We calculated the maximum atomic spin moments of 18 crystals of two elements with LDA, using Quantum ESPRESSO 7.5, and list them in the table. Unlike the other columns, the mean atomic mass is not calculated but taken from the chemical formula.

```
crystal	structure	mean atomic mass (u)	max. spin moment of an atom (μB)
VC	WC type	31.5	0.0
CrN	I4/mmm	33.0	1.5
FeO	I-4m2	35.9	2.3
CrS2	I-42d	38.7	1.5
FeSi	P6/mmm	42.0	1.1
Co2B	I4/mcm	42.9	0.9
Cu4O3	I4_1/amd	43.2	0.1
Fe2Ni	CdI2 type	56.8	2.1
CoNi7	Fm-3m	58.7	1.6
Cr2As	P4/nmm	59.6	0.9
Mn2As	P4/nmm	61.6	2.1
Fe7Pd	Im-3m	62.2	2.5
MnSe	Cmc2_1	67.0	3.6
LaCo5	Cccm	72.3	1.4
Co2Pd	CdI2 type	74.8	1.8
MnPd	CsCl type	80.7	3.5
Ni2Pt	Cmcm	104.2	0.7
Ni2Pt	I4/mmm	104.2	0.7
```

Sorting the crystals by mean atomic mass leaves their maximum atomic spin moment without any recognisable pattern. Averaged over the 3 crystals that contain manganese, the maximum atomic spin moment comes to 3.1 μB. For the remaining crystals the mean is 1.3 μB.